## Degree of spin polarisation near the Fermi level and Fermi velocity for a set of crystals that contain cobalt

The table below lists the degree of spin polarisation near the Fermi level and Fermi velocity of 13 crystals that contain cobalt, all calculated with SCAN in VASP. The crystal structures used here had been relaxed beforehand with r2SCAN.

```
crystal	structure	degree of spin polarisation (%)	mean Fermi velocity (×10⁵ m/s)
MnCoPdPt	Pmmm	25	5.23
CoNiS2	R-3m	68	2.29
MnCo2Ge	Heusler	79	5.13
GaFeCo2	Heusler	6	5.10
CoPdPtRu	Pmmm	6	3.92
Co2ReGe	Heusler	50	4.36
ZnFeCo2	Heusler	65	2.93
CoNiSe2	R-3m	69	2.25
FeCo2Pb	Heusler	76	8.92
FeCoPdPt	Pmmm	41	5.60
CrCo2Ge	Heusler	96	2.95
CoPdPtW	Pmmm	10	2.91
InFeCo2	Heusler	54	3.43
```

Knowing the Fermi velocity of a crystal here tells you little about its degree of spin polarisation near the Fermi level, since the two show no clear connection. The 4 crystals that contain palladium have a mean degree of spin polarisation near the Fermi level of 20 %, while the others average 63 %.